For each of 7 crystals that contain mercury, the table records the effective hole mass, effective electron mass, volume per atom and density as calculated with HSE06+D3 in VASP.

| crystal | hole mass (mₑ) | electron mass (mₑ) | volume per atom (Å³) | density (g/cm³) |
|---|---|---|---|---|
| HgSe (Pnma) | 0.650 | 0.417 | 28.759 | 8.07 |
| HgI (I4/mmm) | 0.664 | 0.213 | 37.216 | 7.31 |
| HgS (P3_221) | 1.198 | 0.538 | 25.421 | 7.60 |
| HgO (Pnma) | 1.237 | 1.315 | 17.220 | 10.44 |
| HgCl (I4/mmm) | 1.318 | 0.622 | 28.785 | 6.81 |
| HgBr (I4/mmm) | 1.322 | 0.363 | 31.896 | 7.30 |
| HgF (I4/mmm) | 2.726 | 0.401 | 19.221 | 9.49 |

A larger volume per atom generally goes with a smaller effective electron mass in this table, with some exceptions. One exception is HgCl: its volume per atom of 28.785 Å³ is larger than the 19.221 Å³ of HgF, but its effective electron mass, 0.622 mₑ, is larger than that of HgF, 0.401 mₑ. In this table the largest effective electron mass belongs to HgO (1.315 mₑ) and the smallest to HgI (0.213 mₑ).